For 7 crystals that contain zirconium, MACE calculations at the MACE-MPA-0+D3(BJ) level give the elastic constant C44, volume per atom and longitudinal speed of sound shown below. The mean atomic mass is not a calculated result. It follows from the formula.

```
crystal       structure  C44 (GPa)  mean atomic mass (u)  volume per atom (Å³)  longitudinal speed of sound (km/s)
ZrPtSn     half-Heusler      66.01                135.00                  21.3                               4.599
ZrPdSn     half-Heusler      53.04                105.45                  21.0                               4.812
ZrNiSn     half-Heusler      71.81                 89.54                  18.8                               5.570
Ba2ZrPdO6         Fm-3m      64.01                 56.83                  14.1                               5.944
BaZr2PbO6         Fm-3m      69.91                 62.30                  14.9                               6.284
Ba2ZrSnO6        P4/mmm      80.01                 58.06                  14.8                               6.303
Zr3HfO8            R-3m     162.47                 48.35                  11.1                               7.125
```

Crystals with a higher longitudinal speed of sound mostly have a higher elastic constant C44 as well. Against this tendency, the longitudinal speed of sound of ZrPdSn exceeds that of ZrPtSn (4.812 km/s against 4.599 km/s), while its elastic constant C44 is lower: 53.04 GPa against 66.01 GPa. The highest elastic constant C44 belongs to Zr3HfO8 (162.47 GPa), the lowest to ZrPdSn (53.04 GPa).